Crystals of space group Imma and their density, formation energy and mean nearest-neighbour distance

This table holds calculated values for 17 crystals of space group Imma. It gives their density, formation energy and mean nearest-neighbour distance. PBEsol in VASP was used. The calculations do not give the mean atomic mass. The formula does.

\begin{tabular}{lrrrr}
\hline
crystal & density (g/cm³) & formation energy (eV/atom) & mean nearest-neighbour distance (Å) & mean atomic mass (u) \\
\hline
LaNdZr2O7 & 6.3 & -3.5767 & 2.1471 & 52.51 \\
BaZrO3 & 6.2 & -3.3963 & 2.2651 & 55.31 \\
LaZrNO2 & 6.6 & -2.8438 & 2.1577 & 55.23 \\
MgAlInO4 & 4.9 & -2.4705 & 1.9770 & 32.87 \\
PbTiO3 & 8.3 & -2.4019 & 2.0969 & 60.61 \\
TiMnO3 & 4.9 & -2.3923 & 1.9658 & 30.16 \\
AlInO3 & 6.3 & -2.3344 & 1.9399 & 37.96 \\
AlCuSnO4 & 5.8 & -1.7297 & 1.9652 & 39.03 \\
InCuSnO4 & 6.7 & -1.2569 & 2.0634 & 51.58 \\
LiCo2O4 & 5.0 & -1.2380 & 1.8363 & 26.97 \\
Mg4TeSeS2 & 3.8 & -1.2006 & 2.6731 & 45.99 \\
LaIn2 & 7.5 & -0.5589 & 3.0630 & 122.85 \\
SrFePt & 10.1 & -0.2483 & 2.7875 & 112.85 \\
MnCoNiPt & 12.7 & -0.0900 & 2.5439 & 91.91 \\
AuPd & 16.0 & -0.0680 & 2.8088 & 151.69 \\
MnFe2Co & 8.6 & 0.0418 & 2.4182 & 56.39 \\
SiGeC & 4.3 & 0.6751 & 2.0271 & 37.58 \\
\hline
\end{tabular}

The mean atomic mass and the mean nearest-neighbour distance tend to rise together. A higher mean atomic mass mostly goes with a larger mean nearest-neighbour distance. Compare PbTiO3 and Mg4TeSeS2. PbTiO3 has a higher mean atomic mass, 60.61 u against 45.99 u. Yet its mean nearest-neighbour distance is smaller, 2.0969 Å against 2.6731 Å. The mean nearest-neighbour distance ranges from 1.8363 Å for LiCo2O4 to 3.0630 Å for LaIn2.